Calculated surface energy and mean nearest-neighbour distance of films with (111) faces

We have now completed SevenNet-l3i5 calculations in SevenNet for 7 films with (111) faces, and the table below gives the resulting surface energy and mean nearest-neighbour distance for each of them.

| crystal | crystal structure | film | surface energy (J/m²) | mean nearest-neighbour distance (Å) |
|---|---|---|---|---|
| LaSn3(111) | Cu3Au type | 5.5 Å | 0.3 | 3.1255 |
| Mg2Sn(111) | antifluorite | 15.6 Å | 0.4 | 2.9156 |
| Rh(111) | fcc | 6.6 Å | 1.8 | 2.7207 |
| VPt3(111) | Cu3Au type | 4.5 Å | 1.3 | 2.6219 |
| Cu3Pd(111) | Cu3Au type | 8.6 Å | 1.2 | 2.5990 |
| Cu(111) | fcc | 10.3 Å | 1.4 | 2.5545 |
| TiCo3(111) | Cu3Au type | 4.1 Å | 1.9 | 2.3969 |

The largest mean nearest-neighbour distance in the table belongs to LaSn3(111) (3.1255 Å), and the smallest to TiCo3(111) (2.3969 Å). There is a general tendency for the mean nearest-neighbour distance to be smaller where the surface energy is higher, even if not every crystal follows it. Against this trend, Rh(111) combines a higher surface energy than Cu3Pd(111) (1.8 J/m² versus 1.2 J/m²) with a mean nearest-neighbour distance that is larger (2.7207 Å versus 2.5990 Å).